Calculated values, LDA in Quantum ESPRESSO: band gaps for 8 crystals of space group R-3m, one row per crystal. All geometries come from an earlier relaxation with r2SCAN. The mean atomic mass is fixed by the formula, so it is not part of the calculated results.

<table>
<tr><th>crystal</th><th>band gap (eV)</th><th>mean atomic mass (u)</th></tr>
<tr><td>Ba3Ta2O8</td><td>4.36</td><td>69.38</td></tr>
<tr><td>Sr3Ta2O8</td><td>4.02</td><td>57.90</td></tr>
<tr><td>Ca3Ta2O8</td><td>3.97</td><td>46.93</td></tr>
<tr><td>SrAs2C</td><td>0.72</td><td>62.37</td></tr>
<tr><td>Ta7Cu6</td><td>0.00</td><td>126.76</td></tr>
<tr><td>CoPdSi4</td><td>0.00</td><td>46.28</td></tr>
<tr><td>Cu4Pt</td><td>0.00</td><td>89.85</td></tr>
<tr><td>BaNa6Sb</td><td>0.00</td><td>49.63</td></tr>
</table>

I checked whether the mean atomic mass tracks the band gap, and in this set it does not in any clear way. Replacing one element by the next in its group, Ca3Ta2O8 3.97 eV, Sr3Ta2O8 4.02 eV, Ba3Ta2O8 4.36 eV, raises the band gap each time. Averaged over the 3 crystals that contain oxygen, the band gap is 4.12 eV. For the rest it is 0.14 eV.